Calculations with PBEsol in SIESTA gave the band gap and electron affinity of the 8 films that contain selenium in this table. The structures had been relaxed beforehand with a different method, r2SCAN.

| crystal | crystal structure | film | band gap (eV) | electron affinity (eV) |
|---|---|---|---|---|
| MgZn4SeS4(11-20) | R3m | 3.9 Å | 3.159 | 2.74 |
| Cd4Te2SeS(11-20) | R3m | 8.8 Å | 1.499 | 4.06 |
| Zn5TeSeS3(010) | Imm2 | 3.9 Å | 2.230 | 3.01 |
| InAgSe2(110) | I-42d | 13.1 Å | 0.887 | 4.63 |
| Cd5SeS4(11-20) | R3m | 4.2 Å | 2.321 | 3.70 |
| ZrHfSe4(010) | P2_1/m | 5.9 Å | 0.607 | 4.29 |
| Lu2Se3(010) | Immm | 8.3 Å | 1.427 | 3.86 |
| Cd5TeSe2S2(100) | I-4m2 | 4.3 Å | 1.744 | 3.71 |

Crystals with a larger electron affinity mostly have a smaller band gap. Cd4Te2SeS(11-20) and Lu2Se3(010) go against it. Although the electron affinity of Cd4Te2SeS(11-20) (4.06 eV) is larger than that of Lu2Se3(010) (3.86 eV), its band gap (1.499 eV) is larger than the 1.427 eV of Lu2Se3(010). The electron affinity ranges from 2.74 eV for MgZn4SeS4(11-20) to 4.63 eV for InAgSe2(110).